**Crystals that contain aluminium: formation energies**

Given: the formation energies of 7 crystals that contain aluminium, as calculated with PBE+D3(BJ) in VASP. The mean atomic mass follows directly from the formula and is not a calculated value.

| crystal | structure | mean atomic mass (u) | formation energy (eV/atom) |
|---|---|---|---|
| AlB7N8 | Cm | 13.4 | −1.125 |
| AlPO4 | I-42m | 20.3 | −2.347 |
| K2Al2Se3S | P3m1 | 50.1 | −0.884 |
| Al2GaIn3Se3S3 | Cm | 66.8 | −0.603 |
| Al3In3Se4S2 | Cm | 67.1 | −0.602 |
| AlIn4SbP4 | I-4 | 73.2 | −0.208 |
| AlPd5I2 | I4/mmm | 101.6 | −0.502 |

- The highest formation energy belongs to AlIn4SbP4, at −0.208 eV/atom, and the lowest formation energy to AlPO4, at −2.347 eV/atom.
- Crystals with a higher formation energy mostly have a higher mean atomic mass.
- The tendency does not hold for AlB7N8 against AlPO4. With a formation energy of −1.125 eV/atom against −2.347 eV/atom, AlB7N8 still has a mean atomic mass of 13.4 u, which is lower than the 20.3 u of AlPO4.

Such calculations leave open whether every crystal here can be made. Some exist only on paper.